**Formation energy and mean nearest-neighbour distance across crystals of space group P2/c**

Using MACE at the MACE-MPA-0 level, we have calculated the formation energy and mean nearest-neighbour distance of 15 crystals of space group P2/c, and the table below sets them side by side. The mean atomic mass listed in the table follows from the formula of each crystal and does not depend on the calculations.

```
crystal   formation energy (eV/atom)  mean nearest-neighbour distance (Å)  mean atomic mass (u)
NbGaO4                         -2.42                                 1.95                  37.8
ZnSnO3                         -1.54                                 2.02                  46.4
Co8PdRu                         0.11                                 2.47                  67.9
Fe3NiPt                        -0.05                                 2.52                  84.3
TiMoGe4                        -0.28                                 2.64                  72.4
YTaO4                          -3.43                                 1.99                  55.6
TiVSi4                         -0.51                                 2.49                  35.2
LaTaO4                         -3.43                                 2.02                  64.0
NbBiO4                         -2.24                                 2.02                  61.0
HfTiO4                         -3.46                                 1.96                  48.4
MgZnPbN2                        0.02                                 2.22                  65.0
ScTaO4                         -3.37                                 1.97                  48.3
GdTaO4                         -3.41                                 2.00                  67.0
HfSnO4                         -2.74                                 2.06                  60.2
HfGeO4                         -2.68                                 1.93                  52.5
```

In most cases, a crystal with a higher formation energy also has a larger mean nearest-neighbour distance, though this should be read as a tendency rather than a strict rule. NbGaO4 is one case that doesn't fit. Its formation energy of -2.42 eV/atom is higher than the -3.43 eV/atom of LaTaO4. Its mean nearest-neighbour distance of 1.95 Å is smaller than the 2.02 Å of LaTaO4.

Splitting the table into the 10 crystals that contain oxygen and those that do not, we find mean values of the formation energy of -2.87 eV/atom and -0.14 eV/atom respectively. In the table, Co8PdRu has the highest formation energy and HfTiO4 the lowest, with values of 0.11 eV/atom and -3.46 eV/atom respectively.